# Calculated effective hole mass, effective electron mass and band gap of crystals that contain zirconium

Using VASP with r2SCAN, the effective hole mass, effective electron mass and band gap were calculated for 11 crystals that contain zirconium, and the table below gives the values. Prior to the calculations reported here, each structure was relaxed with PBEsol. The mean atomic mass follows from the chemical formula alone and is not a result of the calculations.

| crystal | hole mass (mₑ) | electron mass (mₑ) | band gap (eV) | mean atomic mass (u) |
|---|---|---|---|---|
| ZrHfSi2Se8 (I-4m2) | 0.867 | 0.2 | 1.072 | 80 |
| ZrHfSi2O8 (I-4m2) | 2.362 | 2.1 | 5.402 | 38 |
| Ba3Zr2SnO9 (P4/mmm) | 1.348 | 0.5 | 3.369 | 57 |
| ZrGeO4 (R-3m) | 0.951 | 0.5 | 2.173 | 38 |
| ZrHfTiPb3O9 (P3m1) | 0.693 | 1.5 | 3.179 | 72 |
| Zr2HfGeO8 (P-4m2) | 1.376 | 0.4 | 1.539 | 47 |
| La2ZrZnO6 (R-3) | 0.982 | 1.9 | 4.322 | 53 |
| ZrSi2GeO8 (Cmm2) | 1.755 | 0.5 | 3.118 | 29 |
| ZrSnPb2O6 (Cm) | 0.684 | 0.3 | 3.031 | 72 |
| ZrHfGeSnO8 (Pmmm) | 1.896 | 0.4 | 1.909 | 49 |
| ZrSi3C4 (P3m1) | 0.259 | 0.3 | 0.768 | 28 |

Among these crystals, the largest effective electron mass belongs to ZrHfSi2O8 (2.1 mₑ) and the smallest effective electron mass to ZrHfSi2Se8 (0.2 mₑ). In most cases, a crystal with a larger effective electron mass also has a larger band gap. Zr2HfGeO8 and ZrSnPb2O6 run against this tendency: the effective electron mass of Zr2HfGeO8 is larger (0.4 mₑ against 0.3 mₑ), yet its band gap is smaller (1.539 eV against 3.031 eV).